**Mean nearest-neighbour distance, shear modulus, bulk modulus and density of crystals that contain mercury**

This page collects mean nearest-neighbour distance, shear modulus, bulk modulus and density for 18 crystals that contain mercury. All values come from SevenNet-0 calculations in SevenNet.

| crystal | structure | mean nearest-neighbour distance (Å) | shear modulus (GPa) | bulk modulus (GPa) | density (g/cm³) |
|---|---|---|---|---|---|
| NaLiHg | P-6m2 | 3.0472 | 6 | 12.7 | 5.190 |
| Hg2SnF6 | P-31m | 2.3453 | 9 | 20.3 | 6.637 |
| HgSbTe2 | P-6m2 | 3.0355 | 5 | 31.4 | 6.323 |
| ZnHg2PbTe4 | Pmm2 | 2.8160 | 7 | 32.4 | 6.592 |
| ZnHg2Te2S | Imm2 | 2.6590 | 10 | 39.0 | 6.762 |
| MgHg5Se3S3 | P3m1 | 2.6075 | 11 | 44.6 | 6.663 |
| Hg5Se2S3 | Cm | 2.6214 | 11 | 45.0 | 7.313 |
| Ag2HgGeSe2S2 | Fmm2 | 2.4288 | 10 | 45.1 | 5.720 |
| Zn3Hg2Se5 | Imm2 | 2.5384 | 16 | 49.1 | 6.239 |
| ZnCd2HgS4 | P1 | 2.4715 | 17 | 53.8 | 5.164 |
| Zn7HgTe2S6 | P3m1 | 2.4099 | 19 | 58.4 | 4.933 |
| Zn4HgS5 | R3m | 2.3736 | 25 | 64.1 | 4.812 |
| Be3HgS4 | Cm | 2.1740 | 31 | 67.3 | 4.240 |
| MgHgO2 | R-3m | 2.0460 | 25 | 98.0 | 7.656 |
| Ca3Cu2HgO6 | P2/m | 2.0798 | 42 | 103.7 | 5.747 |
| Zr3Nb3Hg2 | R32 | 2.8071 | 27 | 107.1 | 9.696 |
| TaHgO3 | cubic perovskite | 2.1798 | 61 | 175.0 | 10.930 |
| Nb3Hg | Pm-3n | 2.7337 | 43 | 178.3 | 10.628 |

The table places Nb3Hg at one end of the bulk modulus range, with 178.3 GPa, and NaLiHg at the other, with 12.7 GPa. Most crystals that have a higher bulk modulus also show a higher shear modulus. One departure is seen for Ag2HgGeSe2S2, whose bulk modulus of 45.1 GPa is higher than the 44.6 GPa of MgHg5Se3S3, while its shear modulus of 10 GPa is lower than the 11 GPa of MgHg5Se3S3. Averaging the bulk modulus gives 125.6 GPa over the 3 crystals that contain oxygen and 56.6 GPa over the others. The calculations do not establish that each crystal can be made, and a few of them exist only on paper.